Below are 16 point defects in crystals that contain nickel with their distance to the site's neighbours and change in volume per atom. I computed every value in MACE at the MACE-MPA-0 level.

| crystal | crystal structure | defect | mean distance to neighbours (Å) | change in volume (%) |
|---|---|---|---|---|
| Y2ZnNiO6 | R-3 | Cd-doped, cell of 40 atoms | 2.28 | 4.683 |
| Ni2SiO4 | spinel | S-doped, cell of 28 atoms | 2.03 | 4.156 |
| Ca2NiN2 | I4/mmm | In-doped, cell of 30 atoms | 2.01 | 1.660 |
| MgNi2O4 | I4_1/a | Ag-doped, cell of 28 atoms | 2.14 | 1.634 |
| ScNi5 | P6/mmm | 6.67% Mn | 2.44 | 1.292 |
| Ni7Si4 | P-6m2 | 8.33% Al | 2.29 | 0.851 |
| NiSi3P4 | Fmm2 | As-doped, +0.75% biaxial strain in the (110) plane, cell of 32 atoms | 2.40 | 0.775 |
| Ni | fcc | Zn-doped, cell of 27 atoms | 2.51 | 0.637 |
| Co3Ni2Si10 | C2/m | 5% Al | 2.40 | 0.561 |
| Rb4Ni3Pd3S8 | C2 | Cr-doped, cell of 36 atoms | 2.33 | 0.527 |
| Ni2Pt | P-3m1 | 5.56% Al | 2.62 | 0.368 |
| Ni2SiGe | Pmc2_1 | 25% Co | 2.55 | 0.307 |
| LaNi5 | P6/mmm | 16.7% K | 3.11 | 0.200 |
| ZrNi2Si2 | I4/mmm | Co-doped, cell of 25 atoms | 2.25 | −0.169 |
| Fe3Ni4Pd3Pt2 | P2/m | Mn-doped, cell of 24 atoms | 2.65 | −0.680 |
| NiPd | P-3m1 | 16.7% Cu | 2.63 | −2.163 |

The distance to the site's neighbours ranges from 2.01 Å for In-doped Ca2NiN2 up to 3.11 Å for LaNi5 with 16.7% K. Crystals with a larger change in volume per atom mostly have a smaller distance to the site's neighbours. This does not hold for ScNi5 with 6.67% Mn and Co-doped ZrNi2Si2: ScNi5 with 6.67% Mn has the larger change in volume per atom of the two, 1.292 % against −0.169 %, and still the larger distance to the site's neighbours, 2.44 Å against 2.25 Å. The mean distance to the site's neighbours comes to 2.15 Å over the 3 crystals that contain oxygen, and to 2.48 Å over all others.